All entries in the table below, the transverse speed of sound and Young's modulus of 12 crystals that contain germanium, are results of calculations with PBE performed in the unnamed code.

\begin{tabular}{lrr}
\hline
crystal & transverse speed of sound (km/s) & Young's modulus (GPa) \\
\hline
ZrGeO4 (P2/c) & 3.023 & 124.8 \\
Y2GeSnO7 (Cm) & 2.848 & 102.2 \\
Zn2GeSnO6 (R3) & 3.576 & 213.9 \\
Si4Ge5Pb (I-4m2) & 2.924 & 99.9 \\
GeSn4C3 (P-43m) & 2.949 & 135.6 \\
ZrHfSiGe (Pmma) & 2.136 & 101.6 \\
SiGeO4 (I-4) & 2.921 & 57.0 \\
Ti2GeO6 (C2) & 2.402 & 32.4 \\
Hf3Ge (Pm-3n) & 1.879 & 117.2 \\
WSiGe (Pmmn) & 3.808 & 370.6 \\
Ge3SnTe2S2 (Pm) & 1.790 & 39.8 \\
NbGe2 (P6\_222) & 3.659 & 257.2 \\
\hline
\end{tabular}

The transverse speed of sound and the Young's modulus broadly go together: where the transverse speed of sound is higher, the Young's modulus is usually higher as well. The tendency breaks down for SiGeO4 and Hf3Ge: SiGeO4 has the higher transverse speed of sound of the two (2.921 km/s against 1.879 km/s), yet its Young's modulus (57.0 GPa) is lower than that of Hf3Ge (117.2 GPa). The same kind of deviation appears for Si4Ge5Pb relative to Y2GeSnO7. Here Si4Ge5Pb has the higher transverse speed of sound, 2.924 km/s against 2.848 km/s, and yet a Young's modulus of 99.9 GPa, which is lower than the value of 102.2 GPa for Y2GeSnO7. Of the crystals in the table, WSiGe has the highest transverse speed of sound, at 3.808 km/s, and Ge3SnTe2S2 the lowest, at 1.790 km/s.